For 13 crystals of four elements, mean nearest-neighbour distance and density were calculated with PBEsol, using GPAW 26.7.0. The results are tabulated below. Mean atomic mass follows directly from composition and needs no calculation.

| crystal | structure | mean atomic mass (u) | mean nearest-neighbour distance (Å) | density (g/cm³) |
|---|---|---|---|---|
| Pt2Re2SnSb | R3m | 167.2 | 2.615 | 14.5 |
| HfTa2Nb2C5 | R-3m | 78.6 | 2.228 | 11.6 |
| Zr2Hf2TiN5 | Immm | 65.7 | 2.219 | 9.7 |
| YTaSiGe | Pmc2_1 | 92.6 | 2.614 | 8.6 |
| MgCdAgSn | F-43m | 90.8 | 3.009 | 7.2 |
| InAgTeS | R3m | 95.6 | 2.755 | 7.1 |
| MnAl4NiRh2 | Cmmm | 53.4 | 2.514 | 7.0 |
| GaAgTeS | Aem2 | 84.3 | 2.442 | 5.5 |
| InB3As2N2 | P3m1 | 40.6 | 1.783 | 5.5 |
| GeAs2Te2S2 | Cm | 77.4 | 2.441 | 5.1 |
| ZrTi2Ge3O9 | P4/mmm | 36.6 | 2.078 | 5.0 |
| SrCaTi2O6 | I4mm | 31.9 | 2.020 | 4.5 |
| KPtS6I | P312 | 61.5 | 2.459 | 3.8 |

Mean nearest-neighbour distance is largest for MgCdAgSn, at 3.009 Å, and smallest for InB3As2N2, at 1.783 Å. In most pairs of crystals, the one with the higher mean atomic mass also has the larger mean nearest-neighbour distance.

The tendency does not hold for HfTa2Nb2C5 and MnAl4NiRh2. Despite a higher mean atomic mass (78.6 u against 53.4 u), HfTa2Nb2C5 has a smaller mean nearest-neighbour distance, 2.228 Å against 2.514 Å. Comparing Pt2Re2SnSb with MgCdAgSn gives a further exception. With 167.2 u, the mean atomic mass of Pt2Re2SnSb is higher than the 90.8 u of MgCdAgSn, but the mean nearest-neighbour distance of Pt2Re2SnSb is smaller: 2.615 Å versus 3.009 Å. Calculations like these say nothing about synthesis. Some of the crystals listed exist only on paper.